**A comparison of density of states near the Fermi level, formation energy, volume per atom and density in crystals of space group P4/nmm**

The table gives calculated values of the density of states near the Fermi level, formation energy, volume per atom and density for 9 crystals of space group P4/nmm. The calculations were done in VASP with PBEsol.

```
crystal   DOS within 0.2 eV of the Fermi level (states/eV per atom)  formation energy (eV/atom)  volume per atom (Å³)  density (g/cm³)
NaZnBi                                                        0.161                      −0.185                 25.41             6.48
CaZn2Si2                                                      0.207                      −0.301                 17.61             4.28
ZrGa2Cu                                                       0.376                      −0.393                 16.18             7.55
SrAu2As2                                                      0.361                      −0.530                 21.62             9.70
ZrAuSiAs                                                      0.216                      −0.560                 17.51             9.27
ZrCuGe2                                                       0.418                      −0.564                 16.11             7.73
GdAuSb2                                                       0.374                      −0.733                 23.50            10.56
LiLaBi2                                                       0.311                      −0.788                 27.18             8.61
SmPTe                                                         3.472                      −0.960                 23.66             7.23
```

Crystals with a higher density of states near the Fermi level mostly have a lower formation energy, although this is a tendency and not a strict rule. ZrGa2Cu departs from this tendency: its density of states near the Fermi level is higher than that of LiLaBi2 (0.376 states/eV per atom against 0.311 states/eV per atom), yet its formation energy is higher (−0.393 eV/atom against −0.788 eV/atom).